# Band gap and volume per atom of selected crystals that contain oxygen

The table below lists band gap and volume per atom for 12 crystals that contain oxygen, calculated with PBEsol in Quantum ESPRESSO. Note on the mass column: it is determined by the formula and involves no calculation.

| crystal | mean atomic mass (u) | band gap (eV) | volume per atom (Å³) |
|---|---|---|---|
| CaMgSi2O6 (R-3) | 21.7 | 5.28 | 11.2 |
| Ti2NbVO8 (Immm) | 30.6 | 0.00 | 10.6 |
| AlCuO2 (Pna2_1) | 30.6 | 0.62 | 10.9 |
| MnGa2SiO6 (P-6m2) | 31.8 | 0.00 | 10.4 |
| Mn2CoO4 (spinel) | 33.3 | 0.00 | 9.5 |
| NbInSiGeO8 (I-4m2) | 36.4 | 2.92 | 11.0 |
| Sr2ZrSnO6 (P4mm) | 48.1 | 2.68 | 13.7 |
| BaCaScTaO6 (F-43m) | 49.9 | 3.12 | 13.3 |
| WMoO5 (Fmm2) | 51.4 | 0.00 | 17.6 |
| HfSiO (P4/nmm) | 74.2 | 0.00 | 12.7 |
| SrHf2PbO6 (P4/mmm) | 74.8 | 3.33 | 13.8 |
| Pb6O (P-31c) | 179.9 | 0.00 | 26.4 |

Of all entries, Pb6O has the largest volume per atom, at 26.4 Å³. Mn2CoO4 has the smallest, at 9.5 Å³. As a rule, mean atomic mass and volume per atom go up together here: a higher mean atomic mass mostly comes with a larger volume per atom.

The tendency breaks for Mn2CoO4 and CaMgSi2O6. Although the mean atomic mass of Mn2CoO4 (33.3 u) is higher than that of CaMgSi2O6 (21.7 u), the volume per atom of Mn2CoO4 (9.5 Å³) is smaller than that of CaMgSi2O6 (11.2 Å³). Another case of this kind concerns HfSiO and Sr2ZrSnO6. Of the two, HfSiO has the higher mean atomic mass, 74.2 u as opposed to 48.1 u, whereas its volume per atom is smaller: 12.7 Å³ against 13.7 Å³ for Sr2ZrSnO6.

With PBEsol, band gaps are usually smaller than the measured values. Keep in mind that a calculation like this says nothing about whether each crystal can actually be made, and some are purely hypothetical.